Here are calculated volume per atom and density for 15 crystals with the fluorite structure. The calculations were done with PET-MAD-S 1.6+D3(BJ) in UPET 0.3.1. Mean atomic masses are not from the calculations but from the formulas.

| crystal | volume per atom (Å³) | mean atomic mass (u) | density (g/cm³) |
|---|---|---|---|
| CaF2 | 13.4 | 26.02 | 3.2 |
| BaF2 | 19.6 | 58.44 | 5.0 |
| CaCl2 | 24.6 | 36.99 | 2.5 |
| CdCl2 | 22.7 | 61.10 | 4.5 |
| ZrO2 | 10.9 | 41.07 | 6.3 |
| SrF2 | 16.1 | 41.87 | 4.3 |
| MgCl2 | 20.7 | 31.74 | 2.5 |
| CaBr2 | 29.6 | 66.63 | 3.7 |
| SrCl2 | 28.0 | 52.84 | 3.1 |
| BaCl2 | 32.4 | 69.41 | 3.6 |
| BaBr2 | 37.6 | 99.05 | 4.4 |
| HfO2 | 10.7 | 70.16 | 10.9 |
| CdBr2 | 27.2 | 90.74 | 5.5 |
| SiO2 | 7.7 | 20.03 | 4.3 |
| MgF2 | 9.8 | 20.77 | 3.5 |

On the whole, volume per atom rises with mean atomic mass in this table, with some exceptions. One exception is HfO2: its mean atomic mass is higher than that of CaCl2 (70.16 u against 36.99 u), yet its volume per atom is smaller (10.7 Å³ against 24.6 Å³). Down the group, the volume per atom rises each time: MgCl2 20.7 Å³, CaCl2 24.6 Å³, SrCl2 28.0 Å³, BaCl2 32.4 Å³.